This table covers 11 crystals of space group R-3m. It shows the volume per atom, net spin moment per atom and formation energy of each. The values were computed with PBE, using VASP 6.6.1.

```
crystal     volume per atom (Å³)  net moment per atom (μB)  formation energy (eV/atom)
Al2Cu3Ru3                  13.52                      0.28                      −0.054
YSc2Cr9                    14.83                      0.00                       0.202
Co3Cu                      11.14                      1.21                       0.067
La5Fe2Co17                 15.07                      1.05                      −0.029
Ca2Cr15Ga2                 13.81                      0.00                       0.353
MnW                        14.22                      0.77                       0.359
Cr6AgGe4                   13.76                      0.00                       0.107
Ta5V2Fe6                   13.99                      0.52                      −0.164
Ti2MnB6                     8.34                      0.27                      −0.737
NaCrSe2                    21.09                      0.75                      −0.810
V2Co13Mo11                 12.79                      0.09                      −0.043
```

The formation energy ranges from −0.810 eV/atom to 0.359 eV/atom. The low end is NaCrSe2. The high end is MnW. The net spin moment per atom and the formation energy seem unrelated in this set.